**Effective hole mass and mean nearest-neighbour distance for a set of crystals that contain tin**

For 11 crystals that contain tin, the table gives effective hole mass and mean nearest-neighbour distance. The values come from MS2 calculations run in VASP 6.6.1.

| crystal | structure | hole mass (mₑ) | mean nearest-neighbour distance (Å) |
|---|---|---|---|
| Si5SnN8 | Pm | 1.31 | 1.75 |
| GeSnO4 | Cmmm | 1.37 | 1.94 |
| CsSnCl3 | cubic perovskite | 0.09 | 3.01 |
| TiSnPb2O6 | Fm-3m | 0.52 | 2.14 |
| SiSn3O8 | P3m1 | 3.08 | 1.78 |
| Si3SnO8 | P3m1 | 2.17 | 1.63 |
| Ge3SnO8 | Immm | 1.35 | 1.91 |
| CsSnIBrCl | Pmmm | 0.05 | 3.13 |
| SnO2 | rutile | 1.41 | 2.06 |
| Si3GeSn2 | Imm2 | 0.15 | 2.48 |
| Sn3As4 | P-43m | 0.37 | 2.64 |

Crystals with a larger effective hole mass mostly have a smaller mean nearest-neighbour distance. The trend does not hold for SnO2 and Si5SnN8. Although the effective hole mass of SnO2 is larger (1.41 mₑ versus 1.31 mₑ), its mean nearest-neighbour distance is larger (2.06 Å versus 1.75 Å). Of all entries, CsSnIBrCl has the largest mean nearest-neighbour distance (3.13 Å) and Si3SnO8 the smallest (1.63 Å).